# Calculated minimum direct gaps of crystals that contain antimony

The table below lists the minimum direct gaps of 8 crystals that contain antimony, calculated with G0W0@PBE in VASP. The geometries were taken from an earlier relaxation carried out with PBE. The mean atomic mass requires no calculation of the crystal, as it is fixed by the chemical formula.

```
crystal       structure  minimum direct gap (eV)  mean atomic mass (u)
BSb         zinc blende                     3.09                  66.3
Li3Sb             Fm-3m                     3.05                  35.6
CaMg2Sb2          P-3m1                     2.02                  66.4
Al3Sb2As           Imm2                     1.79                  66.6
Al2InSbAs2           Cm                     1.27                  73.4
AlGa2SbAs2           Cm                     1.07                  73.0
Ga2SbP            P-4m2                     0.73                  73.0
InAlSb2            P3m1                     0.73                  96.3
```

In general, the mean atomic mass is lower where the minimum direct gap is larger, with some exceptions. Not every pair follows the trend, however. Al2InSbAs2 has a larger minimum direct gap than Ga2SbP, with 1.27 eV compared with 0.73 eV, but its mean atomic mass of 73.4 u is higher than the 73.0 u of Ga2SbP. Averaged over the 4 crystals that contain aluminium, the minimum direct gap is 1.22 eV. For the others, the average is 2.22 eV.